## Density, volume per atom and formation energy for a set of crystals of space group P-6m2

Each of the 14 crystals of space group P-6m2 below was calculated with MACE-MPA-0 in MACE 0.3.16, and the table gives the resulting density, volume per atom and formation energy. These calculations say nothing about whether each crystal can be made, and some of them exist only on paper.

| crystal | density (g/cm³) | volume per atom (Å³) | formation energy (eV/atom) |
|---|---|---|---|
| Ca3ZnO4 | 3.320 | 15.60 | -2.5939 |
| Li7Mg | 0.754 | 20.06 | -0.0143 |
| Zn2SeS | 5.591 | 17.95 | -0.4372 |
| SrAlGe | 4.041 | 25.64 | -0.4711 |
| WMoSb2 | 11.088 | 19.59 | 0.4816 |
| Sc2AgAuO4 | 6.665 | 14.29 | -2.3640 |
| La2HfTe2N2 | 7.542 | 23.26 | -1.0510 |
| ZnSnN2 | 6.709 | 13.12 | 0.1869 |
| MgHfIn2O6 | 6.706 | 13.09 | -2.3299 |
| TaCo4Mo | 11.360 | 12.49 | -0.1195 |
| NaLiS2 | 1.967 | 19.84 | -0.8412 |
| TaVBe2Ga2 | 8.464 | 12.73 | -0.1604 |
| ScTaBO | 8.874 | 11.82 | -1.3869 |
| TaW4C5 | 15.466 | 10.48 | -0.1452 |

Of the crystals in the table, SrAlGe has the largest volume per atom, 25.64 Å³, and TaW4C5 the smallest, 10.48 Å³. As a tendency, the crystals with the higher densities are those with the smaller volumes per atom, with some exceptions.

Compare WMoSb2 and MgHfIn2O6: the density is 11.088 g/cm³ for WMoSb2 and 6.706 g/cm³ for MgHfIn2O6, while the volume per atom is 19.59 Å³ and 13.09 Å³. So here the higher density goes with the larger volume per atom. Although WMoSb2 has more volume per atom than MgHfIn2O6, it is the denser crystal. Its atoms weigh 131 u on average, while those of MgHfIn2O6 weigh 53 u. With density equal to mean atomic mass divided by volume per atom, that accounts for the result.